### Calculated maximum atomic spin moment and maximum gap near the Fermi level for point defects in crystals that contain silicon

For 12 point defects in crystals that contain silicon, we calculated the maximum atomic spin moment and maximum gap near the Fermi level with LDA in CP2K 2026.2, and the results are gathered in the table below. The crystal structures used here had been relaxed beforehand with r2SCAN.

| crystal | crystal structure | defect | max. spin moment of an atom (μB) | max. gap near the Fermi level (eV) |
|---|---|---|---|---|
| ZnSiCl6 | R-3 | Zn vacancy, cell of 31 atoms | 0.15 | 2.4 |
| SiGe2Sn3N8 | Pm | 16.7% V | 0.92 | 1.2 |
| ZnAg2SiS4 | Pc | As-doped, cell of 32 atoms | 0.48 | 1.0 |
| Ge2SiN4 | Cc | Si vacancy, cell of 27 atoms | 0.76 | 1.8 |
| ZnSiN2 | Pna2_1 | Sb-doped, cell of 32 atoms | 0.38 | 2.1 |
| Si2SnN4 | Pm | Sb-doped, cell of 28 atoms | 0.41 | 0.8 |
| SiC | R3m | 14.3% Bi | 0.71 | 0.6 |
| MnSiN2 | Pna2_1 | Sb-doped, cell of 32 atoms | 4.43 | 0.6 |
| TiSiC2 | R3m | P-doped, cell of 48 atoms | 0.18 | 0.4 |
| MgSiN2 | I-42d | Si vacancy, cell of 31 atoms | 0.87 | 2.4 |
| Zn3SiGe2N6 | C2/m | Zn vacancy (site 2 of 2), cell of 35 atoms | 0.00 | 1.5 |
| SiGe5N8 | I-4 | Ga-doped, cell of 28 atoms | 0.14 | 2.2 |

In this table, the maximum gap near the Fermi level and the maximum atomic spin moment show no clear relation to each other. Sb-doped MnSiN2 has the largest maximum atomic spin moment of the table, 4.43 μB. At the other end is the Zn vacancy in Zn3SiGe2N6, with 0.00 μB.